Table of Drude plasma energy and volume per atom for crystals of two elements

We calculated the Drude plasma energy and volume per atom of 7 crystals of two elements with r2SCAN+rVV10 in the unnamed plane-wave code. The table reports the results.

```
crystal           Drude plasma energy (eV)  volume per atom (Å³)
CoW (P4/mmm)                           6.7                 12.75
LiPd (CsCl type)                       7.2                 12.76
RhW (P4/mmm)                           7.3                 14.51
Al2Cu (P2_1/m)                         7.7                 14.10
AlPd (CsCl type)                       8.3                 14.09
InAg3 (I4/mmm)                         8.8                 17.97
CuSn2 (fluorite)                       8.9                 21.78
```

At 8.9 eV, the Drude plasma energy of CuSn2 is the highest in the table. At the other end stands CoW, with 6.7 eV. The Drude plasma energy and the volume per atom mostly rise together in this table. The tendency does not hold for AlPd and RhW. Although the Drude plasma energy is higher for AlPd, at 8.3 eV compared with 7.3 eV, its volume per atom of 14.09 Å³ is smaller than the 14.51 Å³ of RhW.